This entry covers 8 arsenic-doped crystals that contain phosphorus. Their distance to the site's neighbours and gap between filled and empty levels come from PBEsol calculations run in Quantum ESPRESSO 7.5.

```
crystal	crystal structure	defect	mean distance to neighbours (Å)	gap between filled and empty levels (eV)
NbPO5	P4/nmm	As-doped, cell of 28 atoms	1.6935	3.27
TiP2O7	Pa-3	As-doped, cell of 40 atoms	1.7013	2.85
BaLi2MgP2O8	P-3	As-doped, cell of 42 atoms	1.7151	4.87
AlGa3P2N2	Pm	As-doped, cell of 32 atoms	2.3635	0.00
GaAlP2	R3m	As-doped, +4.5% biaxial strain in the (0001) plane, cell of 28 atoms	2.4876	0.80
SrZn2P2	P-3m1	As-doped, cell of 30 atoms	2.5227	0.70
InP	zinc blende	As-doped, cell of 32 atoms	2.5306	0.49
BaCd2P2	P-3m1	As-doped, cell of 30 atoms	2.7322	0.68
```

The gap between filled and empty levels mostly falls as the distance to the site's neighbours rises. It does not hold for As-doped SrZn2P2 and As-doped AlGa3P2N2. Here the crystal with the larger distance to the site's neighbours, As-doped SrZn2P2 (2.5227 Å against 2.3635 Å), is also the one whose gap between filled and empty levels is larger (0.70 eV against 0.00 eV). With a distance to the site's neighbours of 1.7013 Å, As-doped TiP2O7 is very close to As-doped BaLi2MgP2O8 at 1.7151 Å. In gap between filled and empty levels, however, the two are well apart, at 2.85 eV and 4.87 eV.